The table lists the Debye temperature, band gap and volume per atom of 18 crystals of space group I-4 that contain tellurium, calculated with PBEsol in GPAW.

| crystal | elastic Debye temperature (K) | band gap (eV) | volume per atom (Å³) |
|---|---|---|---|
| NaLiGa2Te4 | 139.5 | 1.6 | 31.7 |
| GaAuHg2Te4 | 154.8 | 0.0 | 32.0 |
| LiIn2AgTe4 | 156.8 | 0.8 | 32.5 |
| Li2GaInTe4 | 162.8 | 1.6 | 30.9 |
| Li2AlInTe4 | 167.9 | 1.8 | 31.0 |
| GaCuHg2Te4 | 174.7 | 0.0 | 30.4 |
| GaInCdTe4 | 175.0 | 0.9 | 32.4 |
| GaInAg2Te4 | 175.3 | 0.2 | 31.2 |
| AlInAg2Te4 | 177.9 | 0.6 | 31.3 |
| Li2AlGaTe4 | 180.2 | 1.7 | 29.5 |
| Al2HgTe4 | 182.8 | 1.2 | 31.6 |
| AlGaCdTe4 | 187.4 | 1.3 | 31.5 |
| AlGaAg2Te4 | 191.7 | 0.7 | 29.8 |
| Cd4TeSeS2 | 191.9 | 0.7 | 27.5 |
| LiGa2CuTe4 | 203.6 | 0.9 | 27.9 |
| Al2CuAgTe4 | 217.4 | 1.1 | 28.3 |
| AlInCu2Te4 | 219.3 | 0.6 | 28.1 |
| Ba2WTeO8 | 268.0 | 3.2 | 16.6 |

LiIn2AgTe4 has the largest volume per atom in the table, 32.5 Å³, and Ba2WTeO8 has the smallest volume per atom, 16.6 Å³. The Debye temperature and the volume per atom tend to move in opposite directions: a higher Debye temperature usually comes with a smaller volume per atom. Al2HgTe4 and Li2GaInTe4 run counter to this tendency. The Debye temperature of Al2HgTe4 (182.8 K) exceeds that of Li2GaInTe4 (162.8 K), whereas the volume per atom of Al2HgTe4 (31.6 Å³) is larger than that of Li2GaInTe4 (30.9 Å³). Likewise, the volume per atom of AlGaCdTe4 is larger than that of GaCuHg2Te4 (31.5 Å³ against 30.4 Å³), even though AlGaCdTe4 has the higher Debye temperature, 187.4 K against 174.7 K.